The volume per atom, formation energy and density shown for the following 13 crystals that contain indium were obtained by calculation, with PBEsol as the method and VASP as the code. The mean atomic mass is not a result of the calculations. It follows directly from the formula.

```
crystal       structure  volume per atom (Å³)  formation energy (eV/atom)  density (g/cm³)  mean atomic mass (u)
Na3LiVInO6           P1                 14.50                      −1.939            3.222                 28.14
Sc2GaInN4            Cm                 11.15                      −0.992            6.153                 41.31
GaIn4B3N8          P3m1                 11.22                       0.018            6.228                 42.09
AlGaInP3           I4mm                 18.92                      −0.129            4.454                 50.74
LuGaIn2O6            R3                 12.06                      −2.235            7.856                 57.03
AlIn3P4            Pmmm                 19.84                       0.099            5.181                 61.92
In3AsP2              Pm                 26.30                      −0.196            5.065                 80.22
InGe          NiAs type                 23.71                       0.227            6.565                 93.72
Nb6InSn            Pm-3                 18.16                      −0.116            9.043                 98.87
Ga3In3Sb4As2         Cm                 29.41                      −0.107            5.601                 99.21
In6O               R-3m                 30.43                      −0.126            5.496                100.70
Ga3InSb4           Amm2                 30.10                      −0.091            5.594                101.38
In4Sb3P           P-43m                 32.13                      −0.076            5.527                106.94
```

On the whole, the volume per atom and the mean atomic mass rise together: a larger volume per atom mostly goes with a higher mean atomic mass. For Na3LiVInO6 and GaIn4B3N8, the relation is reversed. The volume per atom of Na3LiVInO6 is larger (14.50 Å³ against 11.22 Å³), but its mean atomic mass is lower (28.14 u against 42.09 u). Of the crystals listed, 3 contain antimony. Their mean volume per atom is 30.55 Å³, compared with 18.63 Å³ for the others. Of all entries, Sc2GaInN4 shows the smallest volume per atom, 11.15 Å³, while In4Sb3P shows the largest, 32.13 Å³.

Calculations of this kind do not show whether all of these crystals can be made, and some of them exist only on paper.